Calculated ionisation energy, minimum direct gap and electron affinity of films with (11-20) faces

We calculated the ionisation energy, minimum direct gap and electron affinity of 10 films with (11-20) faces with HSE06@PBE, using GPAW 26.7.0, and list them in the following table. The structures had been relaxed with PBE before these calculations.

```
crystal	crystal structure	film	ionisation energy (eV)	minimum direct gap (eV)	electron affinity (eV)
AlN(11-20)	wurtzite	9.4 Å	6.756	4.2	2.53
Cs2HF(11-20)	R-3m	4.4 Å	3.816	3.2	0.63
Zn2CdHgS4(11-20)	P3m1	4.0 Å	6.768	3.2	3.61
Cd5SeS4(11-20)	R3m	4.2 Å	6.591	2.9	3.69
ZnSiN2(11-20)	R3m	6.2 Å	6.633	2.8	3.90
AlInAsP(11-20)	R3m	4.1 Å	5.990	2.7	3.36
Ga3AlN4(11-20)	P3m1	4.8 Å	6.366	2.5	3.84
GaInN2(11-20)	R3m	6.8 Å	6.171	1.8	4.52
GeSn2Te2Se(11-20)	P3m1	4.3 Å	5.034	1.5	3.70
SiSnC2(11-20)	R3m	10.0 Å	5.486	1.3	4.41
```

Crystals with a larger electron affinity tend to have a smaller minimum direct gap. Compared with AlInAsP(11-20), Cd5SeS4(11-20) has a larger electron affinity (3.69 eV versus 3.36 eV) and yet a larger minimum direct gap (2.9 eV versus 2.7 eV). For Cd5SeS4(11-20) and GeSn2Te2Se(11-20), the electron affinity is almost the same, 3.69 eV and 3.70 eV, whereas the minimum direct gap is clearly different, 2.9 eV and 1.5 eV.